# Calculated maximum shift of a host atom and defect formation energy for boron interstitials

This table records the calculated maximum shift of a host atom and defect formation energy for 7 boron interstitials. All calculations were done with PBEsol in the unnamed plane-wave code.

```
crystal     crystal structure                            defect  max. shift of a host atom (Å)  defect formation energy (eV)
EuB6                    Pm-3m  B interstitial, cell of 29 atoms                           0.78                         4.312
CuIr                     R-3m  B interstitial, cell of 33 atoms                           0.39                         0.011
Li                        fcc  B interstitial, cell of 37 atoms                           0.69                         1.843
Ni8CO                  P4/mmm  B interstitial, cell of 41 atoms                           0.14                        −0.500
ThAlRh                  P-62m  B interstitial, cell of 28 atoms                           0.42                         1.305
PdTe2               CdI2 type  B interstitial, cell of 28 atoms                           1.62                         2.203
Ti2TaNbRu4             P4/mmm  B interstitial, cell of 33 atoms                           0.41                         0.690
```

The maximum shift of a host atom and the defect formation energy mostly rose together: crystals with a larger maximum shift of a host atom generally showed a higher defect formation energy. The B interstitial in PdTe2 did not follow this tendency. Its maximum shift of a host atom was larger than that of the B interstitial in EuB6 (1.62 Å against 0.78 Å), yet its defect formation energy was lower, at 2.203 eV against 4.312 eV. Of the crystals in the table, the B interstitial in EuB6 had the highest defect formation energy, at 4.312 eV, and the B interstitial in Ni8CO the lowest defect formation energy, at −0.500 eV.

We considered neutral defects only, and their energies assumed that atoms were exchanged with the pure elements.